The table lists the density of states near the Fermi level and change in volume per atom of 13 point defects in crystals that contain platinum, which we calculate with rVV10 in the unnamed plane-wave code.

| crystal | crystal structure | defect | DOS within 0.4 eV of the Fermi level (states/eV per atom) | change in volume (%) |
|---|---|---|---|---|
| TiPt2SnSe8 | P3m1 | Ga-doped, cell of 48 atoms | 0.333 | -1.63 |
| Pt5Se8S2 | Cm | V-doped, cell of 30 atoms | 0.302 | 0.24 |
| VPt3S8 | P-3m1 | Bi-doped, cell of 36 atoms | 0.352 | 3.66 |
| Pt5Te2Se8 | P3m1 | I-doped, cell of 60 atoms | 0.384 | 0.87 |
| TaPt3Se4S4 | P3m1 | Br-doped, cell of 36 atoms | 0.255 | 0.98 |
| PtSnSe4 | P-3m1 | Cr-doped, cell of 24 atoms | 0.296 | -0.57 |
| Zr3PtTe4S4 | Pm | As-doped, cell of 24 atoms | 0.307 | 0.09 |
| TiNb2PtS8 | P3m1 | W-doped, cell of 48 atoms | 0.399 | -0.35 |
| ZrPtTeS3 | P3m1 | 16.7% As | 0.345 | 0.92 |
| PtMoTe4 | P-6m2 | Fe-doped, cell of 24 atoms | 0.592 | -0.46 |
| PtSe2 | CdI2 type | Sc-doped, cell of 27 atoms | 0.272 | 3.54 |
| HfPtTe2Se2 | P3m1 | Sb-doped, cell of 24 atoms | 0.333 | -0.97 |
| PdPt5Se12 | C2/m | As-doped, cell of 36 atoms | 0.267 | -0.72 |

Bi-doped VPt3S8 shows the largest change in volume per atom in the table (3.66 %), while Ga-doped TiPt2SnSe8 shows the smallest (-1.63 %). In this table, the change in volume per atom and the density of states near the Fermi level show no clear relation.